**Substitution energy and change in volume per atom across point defects in crystals that contain ruthenium**

Each row is one of 7 point defects in crystals that contain ruthenium. The columns give substitution energy and change in volume per atom. Every value was calculated with LDA, using the unnamed plane-wave code.

```
crystal    crystal structure                                                                 defect  substitution energy (eV)  change in volume (%)
Al4RhRu3               Im-3m                                             Ni-doped, cell of 32 atoms                      0.69                −0.612
Sr2TiRuO6             P4/mmm                                             Ba-doped, cell of 40 atoms                      0.15                 0.767
Ru3OsB8                 Amm2                                             Fe-doped, cell of 36 atoms                     −0.03                −1.156
YRu3B2                  Cmmm  Zr-doped, −1.6% biaxial strain in the (10-10) plane, cell of 36 atoms                      0.02                −0.212
EuRu4P12                Im-3                                             Os-doped, cell of 34 atoms                      0.34                 0.198
RuSi               CsCl type                                             In-doped, cell of 32 atoms                      2.08                 1.788
Ru2PS2Br                P2_1                                             Se-doped, cell of 24 atoms                      0.00                −0.772
```

At the top of the change in volume per atom range is In-doped RuSi, with 1.788 %. At the bottom is Fe-doped Ru3OsB8, with −1.156 %. The trend is positive. A larger change in volume per atom usually comes with a higher substitution energy. The trend fails for Ba-doped Sr2TiRuO6 and Ni-doped Al4RhRu3. By change in volume per atom, Ba-doped Sr2TiRuO6 is ahead: 0.767 % against −0.612 %. By substitution energy, the result is lower for Ba-doped Sr2TiRuO6: 0.15 eV against 0.69 eV. The defect energies are for neutral defects. Atoms are exchanged with the pure elements.